For 15 point defects in crystals that contain silicon, gap between filled and empty levels and maximum atomic spin moment were calculated with PBE in the unnamed code. The table sums up what came out.

| crystal | crystal structure | defect | gap between filled and empty levels (eV) | max. spin moment of an atom (μB) |
|---|---|---|---|---|
| Si2GeO6 | C2 | Ge vacancy, cell of 35 atoms | 0.32 | 0.662 |
| SnSiO4 | Cmmm | Si vacancy, cell of 23 atoms | 0.00 | 0.477 |
| Si3GeO8 | Cmmm | Nb-doped, cell of 48 atoms | 0.86 | 0.456 |
| Si2GeN4 | I-42d | Si vacancy, cell of 27 atoms | 0.00 | 0.446 |
| ScInSi2O7 | C2 | Sc interstitial, cell of 34 atoms | 0.32 | 0.254 |
| YScSi2O7 | C2 | Li interstitial, cell of 34 atoms | 0.00 | 0.225 |
| SiC | P6_3mc | C interstitial, cell of 73 atoms | 0.06 | 0.217 |
| ZnSiO3 | R-3 | Zn-on-Si antisite, cell of 40 atoms | 0.27 | 0.214 |
| Mg2SiO4 | spinel | Mg vacancy, cell of 55 atoms | 0.00 | 0.174 |
| Y2Si2O7 | P2_1/m | Ba-doped, cell of 44 atoms | 0.02 | 0.174 |
| LuScSi2O7 | C2 | Lu interstitial, cell of 34 atoms | 0.15 | 0.144 |
| Cs3La3Si2I4 | Cc | Hf-doped, cell of 24 atoms | 0.24 | 0.136 |
| Si2N2O | Cmc2_1 | S-doped, cell of 40 atoms | 0.95 | 0.114 |
| TiSiC2 | R3m | N-doped, cell of 48 atoms | 0.00 | 0.071 |
| Si4SnC5 | I-4m2 | C vacancy (site 1 of 3), cell of 49 atoms | 0.00 | 0.066 |

The largest maximum atomic spin moment in the table belongs to the Ge vacancy in Si2GeO6, at 0.662 μB, and the smallest to the C vacancy in Si4SnC5, at 0.066 μB. There is no obvious pattern connecting maximum atomic spin moment with gap between filled and empty levels in the table. The 3 crystals that contain germanium have a mean maximum atomic spin moment of 0.521 μB, against 0.189 μB for the rest.